# Crystals that contain lanthanum: density and elastic constant C11

Calculated values (SevenNet-0+D3(BJ), SevenNet) of the density and elastic constant C11 are tabulated for 6 crystals that contain lanthanum.

```
crystal    structure  density (g/cm³)  C11 (GPa)
KLaZr2O6      P4/mmm             5.28     292.58
KLaSn2O6      P4/mmm             6.26     252.87
LaZnSbO       P4/nmm             6.82     116.54
La2InFeO6        R-3             6.83     229.04
LaLuY2O6        P3m1             7.01     218.32
LaLuO3          P3m1             8.34     190.51
```

The density ranges from 5.28 g/cm³ for KLaZr2O6 to 8.34 g/cm³ for LaLuO3. The elastic constant C11 and the density tend to move in opposite directions. An exception is LaLuY2O6: its elastic constant C11 is higher than that of LaZnSbO (218.32 GPa against 116.54 GPa), yet its density is higher (7.01 g/cm³ against 6.82 g/cm³).